# Crystals of space group P-6m2: densities of states near the Fermi level

For this exercise, 7 crystals of space group P-6m2 were calculated with PW91 in VASP, and the table gives their densities of states near the Fermi level. The atomic positions and cell shapes come from an earlier relaxation with PBE. The mean atomic mass in the table is simply derived from the formula of each crystal.

| crystal | mean atomic mass (u) | DOS within 0.2 eV of the Fermi level (states/eV per atom) |
|---|---|---|
| CdAu2Pt2Ge | 162 | 0.4 |
| ZrTiInN | 67 | 0.5 |
| Y2NiSnS6 | 55 | 0.3 |
| Fe2AsP | 54 | 1.0 |
| Ca3NbAs2C | 54 | 0.6 |
| Ca3TiAs2C | 47 | 1.1 |
| Sc2CoSiN4 | 29 | 0.8 |

Here the mean atomic mass and the density of states near the Fermi level tend to move in opposite directions. Check CdAu2Pt2Ge and Y2NiSnS6 for yourself. CdAu2Pt2Ge has the higher mean atomic mass (162 u, against 55 u for Y2NiSnS6), yet its density of states near the Fermi level (0.4 states/eV per atom) is higher than that of Y2NiSnS6 (0.3 states/eV per atom). An almost equal mean atomic mass does not guarantee a similar density of states near the Fermi level. Y2NiSnS6 and Fe2AsP have mean atomic masses of 55 u and 54 u, yet densities of states near the Fermi level of 0.3 states/eV per atom and 1.0 states/eV per atom.